Calculations with GFN1-xTB in tblite 0.8.0 were carried out for 6 tin vacancies in crystals that contain tin, and the resulting maximum shift of a host atom and outward shift of the neighbours are tabulated below.

| crystal | crystal structure | defect | max. shift of a host atom (Å) | mean outward shift of neighbours (Å) |
|---|---|---|---|---|
| GeSn | P3m1 | Sn vacancy (site 1 of 4), cell of 31 atoms | 0.323 | -0.2 |
| Si2Ge3Sn | Imm2 | Sn vacancy, cell of 29 atoms | 0.410 | -0.3 |
| Ge2Sn | P3m1 | Sn vacancy (site 1 of 2), cell of 23 atoms | 0.424 | -0.3 |
| SiGe4Sn3 | P3m1 | Sn vacancy (site 3 of 3), cell of 31 atoms | 0.438 | -0.4 |
| Si3Sn | P-3m1 | Sn vacancy, cell of 31 atoms | 2.425 | -0.8 |
| Si2Sn | P3m1 | Sn vacancy (site 2 of 2), cell of 23 atoms | 2.994 | -0.8 |

Crystals with a larger maximum shift of a host atom tend to have a smaller outward shift of the neighbours.